## Films with (11-20) faces that contain magnesium: calculated density of states near the Fermi level and mean nearest-neighbour distance

We calculate the density of states near the Fermi level and mean nearest-neighbour distance of 14 films with (11-20) faces that contain magnesium with PBE in VASP 6.6.1, and the table below gives the results.

| crystal | crystal structure | film | DOS within 0.2 eV of the Fermi level (states/eV per atom) | mean nearest-neighbour distance (Å) |
|---|---|---|---|---|
| MgFeB4(11-20) | P6/mmm | 4.5 Å | 0.39 | 1.91 |
| MgAl(11-20) | R-3m | 9.2 Å | 0.41 | 2.88 |
| Mg2Sb3(11-20) | P-3m1 | 7.2 Å | 0.45 | 2.88 |
| MgB2(11-20) | P6/mmm | 4.6 Å | 0.48 | 1.91 |
| MgRuN2(11-20) | R3m | 6.5 Å | 0.49 | 1.90 |
| Mg(11-20) | R-3m | 9.6 Å | 0.52 | 3.14 |
| MgPb(11-20) | R-3m | 3.6 Å | 0.66 | 2.93 |
| CaLiMg2(11-20) | – | 7 Å, Li at the surface | 0.87 | 3.26 |
| MgPtO2(11-20) | R-3m | 4.5 Å | 0.93 | 1.95 |
| CaMg(11-20) | – | 7 Å, Ca at the surface | 0.98 | 3.31 |
| SrCaMg2(11-20) | – | 7 Å, Sr at the surface | 1.01 | 3.33 |
| Mg2Sc4Al3(11-20) | – | 7 Å, Mg at the surface | 1.15 | 2.90 |
| MgHf(11-20) | WC type | 6.1 Å | 1.33 | 2.93 |
| CaLaMg2(11-20) | – | 7 Å, La at the surface | 1.46 | 3.35 |

The density of states near the Fermi level ranges from 0.39 states/eV per atom for MgFeB4(11-20) to 1.46 states/eV per atom for CaLaMg2(11-20). Sorting the rows by density of states near the Fermi level shows that the mean nearest-neighbour distance mostly grows along with it, so a higher density of states near the Fermi level tends to mean a larger mean nearest-neighbour distance. The tendency does not hold for Mg2Sc4Al3(11-20) and CaLiMg2(11-20). Although Mg2Sc4Al3(11-20) has the higher density of states near the Fermi level of the two, 1.15 states/eV per atom against 0.87 states/eV per atom, its mean nearest-neighbour distance of 2.90 Å is smaller than the 3.26 Å of CaLiMg2(11-20). For the remaining crystals the mean density of states near the Fermi level is 0.68 states/eV per atom, while for the 4 that contain calcium it is 1.08 states/eV per atom.